The table below lists the effective hole mass, minimum direct gap and effective electron mass of 7 crystals of three elements, all calculated with PBEsol+D3 in GPAW. The atomic positions and cell shapes had already been relaxed with PBE+D3(BJ) before the present calculations.

```
crystal,hole mass (mₑ),minimum direct gap (eV),electron mass (mₑ)
AlBN2 (P-3m1),2.43,2.1,0.840
LiAuI4 (P2_1/c),1.19,0.5,0.636
As4P3Cl3 (Pc),1.62,0.7,0.524
BiSbI6 (R3),1.37,2.1,0.489
SnPbI4 (P2/m),0.67,1.8,0.298
InBiSe3 (P2_1/m),0.32,0.4,0.170
In2SeS (P-6m2),0.13,0.3,0.082
```

The minimum direct gap and the effective hole mass go roughly hand in hand: a larger minimum direct gap usually comes with a larger effective hole mass. The trend does not hold for BiSbI6 and As4P3Cl3. With 2.1 eV, BiSbI6 has the larger minimum direct gap (against 0.7 eV for As4P3Cl3), but its effective hole mass is smaller: 1.37 mₑ against 1.62 mₑ.